### Table of electron affinity, ionisation energy, band gap and surface energy for films with (100) faces that contain oxygen

The table lists electron affinity, ionisation energy, band gap and surface energy for 8 films with (100) faces that contain oxygen. All values were calculated at the PBE level with CP2K 2026.2.

```
crystal          crystal structure    film  electron affinity (eV)  ionisation energy (eV)  band gap (eV)  surface energy (J/m²)
WO3(100)                    P4/ncc  13.4 Å                    7.54                     8.5            1.0                  0.723
LaAlO3(100)                 I4/mcm  10.8 Å                    2.54                     6.2            3.6                  1.232
ScPO4(100)                     I-4  11.4 Å                    3.92                     6.6            2.7                  0.810
Lu2Si3N4O3(100)            P-42_1m   7.6 Å                    3.17                     4.5            1.3                  2.421
ZrO2(100)                 P4_2/nmc  21.7 Å                    2.48                     6.0            3.5                  0.964
TiO2(100)                     Pbcn   9.2 Å                    5.42                     7.7            2.3                  1.122
HfTiO4(100)                   P2_1   4.9 Å                    4.61                     7.4            2.7                  1.119
AlPO4(100)                     I-4   5.1 Å                    2.74                     8.4            5.6                  0.538
```

The largest band gap in the table belongs to AlPO4(100), at 5.6 eV. The smallest belongs to WO3(100), at 1.0 eV. The electron affinity and the band gap tend to move in opposite directions. The tendency does not hold for HfTiO4(100) compared with Lu2Si3N4O3(100). HfTiO4(100) has the larger electron affinity, 4.61 eV against 3.17 eV. Its band gap of 2.7 eV is still larger than the 1.3 eV of Lu2Si3N4O3(100). Likewise, AlPO4(100) and ZrO2(100) do not follow the tendency. The electron affinity is larger for AlPO4(100) (2.74 eV) than for ZrO2(100) (2.48 eV). The band gap of AlPO4(100) is nonetheless larger (5.6 eV vs. 3.5 eV).